The table lists the work function, mean nearest-neighbour distance and density of states near the Fermi level of 10 films with (001) faces that contain antimony, calculated at the PBE level with Quantum ESPRESSO.

| crystal | crystal structure | film | work function (eV) | mean nearest-neighbour distance (Å) | DOS within 0.2 eV of the Fermi level (states/eV per atom) |
|---|---|---|---|---|---|
| Mn3SbP2(001) | – | 9 Å, Sb at the surface | 4.762 | 2.3478 | 0.7 |
| PdSbTe(001) | P2_13 | 10.0 Å | 4.532 | 2.6887 | 0.4 |
| Au3Sn8Sb4(001) | – | 10 Å, Sb at the surface | 4.164 | 2.8395 | 0.4 |
| Nb5Sb4(001) | I4/m | 3.6 Å | 4.228 | 2.6878 | 0.9 |
| Cu2Sb(001) | – | 12 Å, Sb at the surface | 4.518 | 2.6154 | 0.4 |
| Fe2CuAuSb2(001) | – | 8 Å, Sb at the surface | 4.115 | 2.7001 | 1.1 |
| Cu4SbAs(001) | – | 12 Å, As at the surface | 4.495 | 2.5638 | 0.5 |
| Rh3Ge2Sb(001) | – | 10 Å, Sb at the surface | 4.599 | 2.4979 | 0.5 |
| Cu4SnSb(001) | – | 12 Å, Sn at the surface | 4.335 | 2.6145 | 0.4 |
| PtSb2(001) | Pa-3 | 9.8 Å | 4.638 | 2.6515 | 0.4 |

Crystals with a larger work function tend to have a smaller mean nearest-neighbour distance. This tendency is not without exceptions. Although PdSbTe(001) has the larger work function (4.532 eV against 4.335 eV for Cu4SnSb(001)), its mean nearest-neighbour distance of 2.6887 Å is larger than that of Cu4SnSb(001), 2.6145 Å. Similarly, PtSb2(001) and Cu4SbAs(001) depart from the trend: although the work function of PtSb2(001) is larger (4.638 eV compared with 4.495 eV), its mean nearest-neighbour distance is larger (2.6515 Å versus 2.5638 Å). The mean nearest-neighbour distance ranges from 2.3478 Å for Mn3SbP2(001) to 2.8395 Å for Au3Sn8Sb4(001).